Lattice parameter a and density of crystals with the Heusler structure

The table holds 14 crystals with the Heusler structure. It lists their lattice parameter a and density. SevenNet 0.13.0 was used to compute these with SevenNet-l3i5. The mean atomic mass does not come from the calculations. The formula fixes it.

\begin{tabular}{lrrr}
\hline
crystal & mean atomic mass (u) & a (Å) & density (g/cm³) \\
\hline
MnFe2Si & 49 & 5.59 & 7.413 \\
GaFe2Co & 60 & 5.77 & 8.327 \\
Ni2CuSn & 75 & 5.97 & 9.351 \\
TaMn2Al & 79 & 5.99 & 9.811 \\
TiFe2Sn & 70 & 6.04 & 8.395 \\
Ni2AuSn & 108 & 6.20 & 12.097 \\
Ni2AgSn & 86 & 6.20 & 9.593 \\
NbAgRu2 & 101 & 6.35 & 10.434 \\
ScTaRu2 & 107 & 6.37 & 10.993 \\
LiGaAg2 & 73 & 6.39 & 7.460 \\
MnInPd2 & 96 & 6.42 & 9.600 \\
LiMg2Ag & 41 & 6.69 & 3.630 \\
LiAg2Sn & 85 & 6.70 & 7.551 \\
Li2InSn & 62 & 6.85 & 5.120 \\
\hline
\end{tabular}

Li2InSn has the largest lattice parameter a in the table, at 6.85 Å. MnFe2Si has the smallest, at 5.59 Å. Knowing the lattice parameter a does not help to predict the density for these crystals. ScTaRu2 has a lattice parameter a of 6.37 Å, and LiGaAg2 one of 6.39 Å. These are nearly equal. The density is 10.993 g/cm³ for ScTaRu2 but 7.460 g/cm³ for LiGaAg2.